### Point defects in crystals that contain arsenic: change in volume per atom and distance to the site's neighbours

The table lists change in volume per atom and distance to the site's neighbours for 6 point defects in crystals that contain arsenic. All values were calculated at the MACE-MPA-0 level with MACE.

```
crystal   crystal structure                                                              defect  change in volume (%)  mean distance to neighbours (Å)
Tl3AsSe3                R3m                                           S-doped, cell of 28 atoms                  -0.5                             2.27
BaRh2As2             I4/mmm                                           P-doped, cell of 25 atoms                  -0.7                             2.34
Al3Sb2As               P3m1                                                              25% Te                   2.2                             2.74
Al2AsP                   Cm                 11.1% Te, −3.6% biaxial strain in the (11-20) plane                   0.6                             2.65
MoAs               P6_3/mmc                                                               25% P                  -3.1                             2.44
AlInAsP                 R3m  Ge-doped, +3% biaxial strain in the (0001) plane, cell of 28 atoms                   0.7                             2.59
```

In most cases, the larger the distance to the site's neighbours, the larger the change in volume per atom. MoAs with 25% P departs from the tendency relative to S-doped Tl3AsSe3: distance to the site's neighbours 2.44 Å against 2.27 Å, change in volume per atom -3.1 % against -0.5 %. Its change in volume per atom is thus smaller although its distance to the site's neighbours is larger. Crystals that contain aluminium (3 entries) have a mean change in volume per atom of 1.2 %, the others one of -1.4 %. The largest value of change in volume per atom belongs to Al3Sb2As with 25% Te (2.2 %), the smallest to MoAs with 25% P (-3.1 %).